### Films that contain antimony: density of states near the Fermi level and work function

The following table gathers 16 films that contain antimony. For each of them, the density of states near the Fermi level and work function were obtained by calculation with r2SCAN in VASP. The structures used here are not relaxed with the present method but had been relaxed earlier with PBE.

```
crystal          crystal structure                     film  DOS within 0.2 eV of the Fermi level (states/eV per atom)  work function (eV)
LaCuSbO(100)                P4/nmm                    6.1 Å                                                        0.1                2.36
La2Sb(100)                  I4/mmm                    4.7 Å                                                        1.7                2.75
BaCuSbF(100)                P4/nmm                    9.0 Å                                                        0.5                3.90
SrCu2Sb2(100)               P4/nmm                   11.5 Å                                                        0.3                3.98
TiSb2(101)                  I4/mcm                    8.8 Å                                                        0.6                4.20
GaAlSb2(010)                    Cm                    5.6 Å                                                        0.3                4.47
In2Ni3Sb2(001)                C2/m                   15.4 Å                                                        0.5                4.49
GaSb(100)                    I-4m2                   11.1 Å                                                        0.3                4.53
Mg2Sb3(11-20)                P-3m1                    7.2 Å                                                        0.4                4.60
PtSb(10-10)                      –  11 Å, Sb at the surface                                                        0.4                4.63
PdSbTe(001)                  P2_13                   10.0 Å                                                        0.4                4.65
NiSbS(001)                   P2_13                    6.0 Å                                                        0.7                4.66
Al2Ni3Sb2(010)                  Cm                    9.8 Å                                                        0.5                4.72
PtSb2(001)                    Pa-3                    9.8 Å                                                        0.3                4.78
CoSbS(100)                  Pmn2_1                    7.3 Å                                                        0.6                4.90
GeSb2Te4(10-11)               R-3m                   11.2 Å                                                        0.3                4.92
```

The largest work function in the table belongs to GeSb2Te4(10-11) (4.92 eV), the smallest to LaCuSbO(100) (2.36 eV). For the crystals at hand, the work function does not follow the density of states near the Fermi level in any recognisable way. It is useful to split the table. The 3 crystals that contain copper average 3.41 eV in work function, while the others average 4.48 eV.